# Computed values of formation energy, extinction coefficient at 193 nm and effective hole mass for crystals that contain selenium

VASP calculations with r2SCAN provided the formation energy, extinction coefficient at 193 nm and effective hole mass of the 14 crystals that contain selenium in the table.

```json
[
  {"crystal": "CuSeCN", "structure": "P6_3mc", "formation energy (eV/atom)": 0.21, "extinction coefficient at 193 nm": 0.7, "hole mass (mₑ)": 0.6},
  {"crystal": "CuBSe2", "structure": "I-42d", "formation energy (eV/atom)": -0.19, "extinction coefficient at 193 nm": 1.7, "hole mass (mₑ)": 0.4},
  {"crystal": "CuBSeS", "structure": "P-4", "formation energy (eV/atom)": -0.31, "extinction coefficient at 193 nm": 1.4, "hole mass (mₑ)": 0.6},
  {"crystal": "CuBSeS", "structure": "I2_12_12_1", "formation energy (eV/atom)": -0.32, "extinction coefficient at 193 nm": 1.4, "hole mass (mₑ)": 0.7},
  {"crystal": "InAgSe2", "structure": "I-42d", "formation energy (eV/atom)": -0.53, "extinction coefficient at 193 nm": 2.0, "hole mass (mₑ)": 0.2},
  {"crystal": "GaCuSe2", "structure": "I-42d", "formation energy (eV/atom)": -0.58, "extinction coefficient at 193 nm": 1.9, "hole mass (mₑ)": 0.2},
  {"crystal": "MgGe2SeS2", "structure": "I4/mmm", "formation energy (eV/atom)": -0.59, "extinction coefficient at 193 nm": 1.8, "hole mass (mₑ)": 0.1},
  {"crystal": "MgCuAgSiSe4", "structure": "I-4", "formation energy (eV/atom)": -0.62, "extinction coefficient at 193 nm": 1.6, "hole mass (mₑ)": 0.4},
  {"crystal": "AlGaCu2Se4", "structure": "I-4", "formation energy (eV/atom)": -0.67, "extinction coefficient at 193 nm": 1.8, "hole mass (mₑ)": 0.3},
  {"crystal": "MgSn2SeS2", "structure": "I4/mmm", "formation energy (eV/atom)": -0.75, "extinction coefficient at 193 nm": 1.9, "hole mass (mₑ)": 0.2},
  {"crystal": "MgPb2SeS2", "structure": "I4/mmm", "formation energy (eV/atom)": -0.92, "extinction coefficient at 193 nm": 1.9, "hole mass (mₑ)": 0.4},
  {"crystal": "Li2AlGaSe4", "structure": "I-4", "formation energy (eV/atom)": -1.17, "extinction coefficient at 193 nm": 1.9, "hole mass (mₑ)": 0.6},
  {"crystal": "Mg3ZnSe4", "structure": "P-43m", "formation energy (eV/atom)": -1.30, "extinction coefficient at 193 nm": 2.1, "hole mass (mₑ)": 0.5},
  {"crystal": "MgSe", "structure": "rock salt", "formation energy (eV/atom)": -1.46, "extinction coefficient at 193 nm": 2.3, "hole mass (mₑ)": 0.4}
]
```

The extinction coefficient at 193 nm is highest for MgSe, at 2.3, and lowest for CuSeCN, at 0.7. A higher extinction coefficient at 193 nm tends to accompany a lower formation energy, though not in every case. InAgSe2 departs from this tendency: its extinction coefficient at 193 nm is higher than that of AlGaCu2Se4 (2.0 against 1.8), yet its formation energy is higher (-0.53 eV/atom against -0.67 eV/atom). Among the crystals, the 7 that contain copper average 1.5 in extinction coefficient at 193 nm, against 2.0 for the remainder.